## Calculated density of states near the Fermi level and work function for films with (311) faces

Each of the 7 films with (311) faces in this table has its density of states near the Fermi level and work function given, calculated with HSE06 in the unnamed plane-wave code. The crystal structures were relaxed beforehand with r2SCAN, a different method from the one used here.

<table>
<tr><th>crystal</th><th>crystal structure</th><th>film</th><th>DOS within 0.2 eV of the Fermi level (states/eV per atom)</th><th>work function (eV)</th></tr>
<tr><td>VIr3(311)</td><td>Cu3Au type</td><td>4.6 Å</td><td>0.68</td><td>5.041</td></tr>
<tr><td>InPt3(311)</td><td>Cu3Au type</td><td>7.2 Å</td><td>0.47</td><td>4.898</td></tr>
<tr><td>Ni3Ge(311)</td><td>Cu3Au type</td><td>4.3 Å</td><td>0.41</td><td>4.712</td></tr>
<tr><td>Ni3Si(311)</td><td>Cu3Au type</td><td>5.2 Å</td><td>0.33</td><td>4.605</td></tr>
<tr><td>Al2Pt(311)</td><td>antifluorite</td><td>3.6 Å</td><td>0.59</td><td>4.242</td></tr>
<tr><td>Fe3Pt(311)</td><td>Cu3Au type</td><td>6.6 Å</td><td>0.29</td><td>4.240</td></tr>
<tr><td>GaFe3(311)</td><td>Cu3Au type</td><td>5.4 Å</td><td>0.30</td><td>4.112</td></tr>
</table>

The work function ranges from 4.112 eV for GaFe3(311) up to 5.041 eV for VIr3(311). Crystals with a higher density of states near the Fermi level mostly have a larger work function too. Al2Pt(311) and Ni3Ge(311) go against this. Al2Pt(311) has the higher density of states near the Fermi level, 0.59 states/eV per atom to 0.41 states/eV per atom, while its work function of 4.242 eV is smaller than the 4.712 eV of Ni3Ge(311).